Computed band gap, effective hole mass and effective electron mass in crystals that contain cadmium

For 16 crystals that contain cadmium, the band gap, effective hole mass and effective electron mass were calculated with GLLB-SC, using GPAW 26.7.0. The values are collected below. These values rest on structures relaxed earlier with r2SCAN. Unlike the other columns, the mean atomic mass comes from the formula, not from the calculations.

| crystal | band gap (eV) | hole mass (mₑ) | electron mass (mₑ) | mean atomic mass (u) |
|---|---|---|---|---|
| ZnCd3Te2Se2 (Cm) | 1.11 | 0.21 | 0.086 | 101.97 |
| GaInCdSe4 (I-4) | 2.23 | 0.35 | 0.155 | 87.55 |
| Zn3Cd3TeS5 (P3m1) | 0.84 | 0.31 | 0.159 | 68.44 |
| Mg5CdSe4S2 (Cm) | 4.55 | 0.71 | 0.262 | 51.16 |
| Mg3Zn3Cd2S8 (Cmm2) | 3.93 | 0.60 | 0.243 | 46.90 |
| Zn3CdTeSe2S (Pmm2) | 1.63 | 0.27 | 0.120 | 78.27 |
| ZnCd2SeS2 (Imm2) | 2.20 | 0.34 | 0.147 | 72.22 |
| Mg2Cd4Se3S3 (P3m1) | 2.18 | 0.50 | 0.193 | 69.28 |
| ZnCdSe2 (P3m1) | 1.51 | 0.31 | 0.104 | 83.93 |
| CdSnO3 (Pnma) | 2.63 | 2.05 | 0.219 | 55.82 |
| Mg3Zn2CdSe3S3 (P31m) | 3.19 | 0.41 | 0.187 | 54.10 |
| Cd5SeS4 (Cm) | 2.00 | 0.41 | 0.149 | 76.93 |
| MgCdSnS3 (P3m1) | 1.40 | 0.62 | 0.326 | 58.60 |
| Cd5HgS6 (Cm) | 1.83 | 0.34 | 0.144 | 79.58 |
| Cd3TeSe2 (Cmc2_1) | 0.85 | 0.25 | 0.086 | 103.80 |
| CdTe (wurtzite) | 1.38 | 0.24 | 0.084 | 120.00 |

Of the crystals in the table, CdSnO3 has the largest effective hole mass, 2.05 mₑ, and ZnCd3Te2Se2 the smallest, 0.21 mₑ. As a tendency, the crystals with the larger effective hole masses are also those with the larger effective electron masses, with some exceptions.

This does not hold for ZnCd2SeS2 against Zn3Cd3TeS5. With 0.34 mₑ its effective hole mass is larger than the 0.31 mₑ of Zn3Cd3TeS5, but its effective electron mass is smaller: 0.147 mₑ compared with 0.159 mₑ. A further case is CdSnO3 compared with MgCdSnS3. Although CdSnO3 has the larger effective hole mass of the two, at 2.05 mₑ against 0.62 mₑ, it shows the smaller effective electron mass, 0.219 mₑ against 0.326 mₑ.